Calculations with PBE in Quantum ESPRESSO gave the electron affinity and ionisation energy of the 12 sheets that contain selenium listed here. Before these calculations, all structures had been relaxed using PBEsol.

| crystal | electron affinity (eV) | ionisation energy (eV) |
|---|---|---|
| Sn2SeS | 3.26 | 4.26 |
| GeSe | 3.33 | 4.21 |
| IrMoSe4 | 4.31 | 4.59 |
| Pt2Se3S | 4.33 | 5.81 |
| PtSnSe4 | 4.58 | 5.42 |
| ZrSe2 | 5.13 | 5.52 |
| ZrSeS | 5.19 | 5.82 |
| Zr2Se3S | 5.20 | 5.64 |
| Zr3SeS5 | 5.24 | 6.20 |
| VSe2 | 5.34 | 5.48 |
| GeSnSe4 | 5.45 | 5.71 |
| GeSnSe3S | 5.58 | 5.85 |

A higher ionisation energy mostly went together with a larger electron affinity. Compared with VSe2, Pt2Se3S had a higher ionisation energy, 5.81 eV against 5.48 eV, but a smaller electron affinity, 4.33 eV against 5.34 eV, contrary to the tendency.

The tendency did not hold for ZrSeS and GeSnSe4 either. Of the two, ZrSeS had the higher ionisation energy (5.82 eV, against 5.71 eV for GeSnSe4), and yet the electron affinity of ZrSeS, 5.19 eV, was smaller than the 5.45 eV of GeSnSe4. Divided into the 4 crystals that contain zirconium and the remaining ones, the table gave mean values of ionisation energy of 5.79 eV and 5.17 eV. The ionisation energy was almost equal for Pt2Se3S (5.81 eV) and GeSnSe3S (5.85 eV), whereas the electron affinity was distinctly different (4.33 eV and 5.58 eV).